I ran r2SCAN calculations in the unnamed plane-wave code for 7 crystals that contain carbon, and the table gives their Young's modulus, elastic constant C13 and volume per atom.

```
crystal    structure  Young's modulus (GPa)  C13 (GPa)  volume per atom (Å³)
Hf2TiC2N        P3m1                  468.4        122                 11.49
HfNb2CN2       P-3m1                  419.3        200                 11.28
Nb4CN3        P4/mmm                  413.0        136                 10.86
TaNbMoC2         R3m                  379.5        202                 12.38
HfAl2W3C2       P3m1                  311.4        152                 13.86
ZrWC            P3m1                  275.0        133                 14.39
Hf2PC          P-3m1                  223.7        103                 15.16
```

Crystals with a larger volume per atom mostly have a lower Young's modulus. Hf2TiC2N does not follow this: its volume per atom is larger than that of Nb4CN3 (11.49 Å³ against 10.86 Å³), yet its Young's modulus is higher (468.4 GPa against 413.0 GPa). Averaged over the 3 crystals that contain nitrogen, the Young's modulus is 433.6 GPa. For the rest it is 297.4 GPa.